# Crystals that contain magnesium and their volume per atom, minimum optical phonon frequency and formation energy

The table below holds 13 crystals that contain magnesium. Its columns give the volume per atom, minimum optical phonon frequency and formation energy. The values come from calculations with SevenNet-l3i5 in SevenNet.

| crystal | volume per atom (Å³) | min. optical phonon at Γ (cm⁻¹) | formation energy (eV/atom) |
|---|---|---|---|
| MgTi2GeO6 (R3) | 11.4 | -124 | -2.52 |
| MgCdF4 (Cmmm) | 13.7 | 59 | -2.88 |
| Mg2ZrTiO6 (I4mm) | 14.1 | -141 | -2.73 |
| MgSc6HfO12 (C2) | 14.2 | 36 | -3.28 |
| MgScInC (P-6m2) | 18.9 | 36 | -0.17 |
| MgZnHgSe3 (P3m1) | 21.7 | -65 | -0.52 |
| Mg3S2 (R32) | 21.8 | -64 | -0.68 |
| Mg14SiAs (Amm2) | 21.9 | 45 | 0.01 |
| MgZnSe2 (R3m) | 25.4 | 48 | -0.97 |
| Mg3HgTeS3 (Cm) | 26.5 | 35 | -0.97 |
| Mg7Te2Se2S3 (Imm2) | 27.0 | 37 | -1.19 |
| Mg3CdNi2Te6 (Pm) | 30.0 | 27 | -0.47 |
| SrCaMg4Bi4 (P2/m) | 31.9 | 35 | -0.54 |

For these crystals, the minimum optical phonon frequency and the volume per atom appear unrelated. The 3 crystals that contain oxygen have a mean minimum optical phonon frequency of -76 cm⁻¹. The others have a mean of 19 cm⁻¹. The range of the minimum optical phonon frequency runs from -141 cm⁻¹ for Mg2ZrTiO6 to 59 cm⁻¹ for MgCdF4. Negative values in the phonon table are not physical frequencies. They represent imaginary frequencies. An imaginary frequency tells us that the structure cannot remain stable as it is.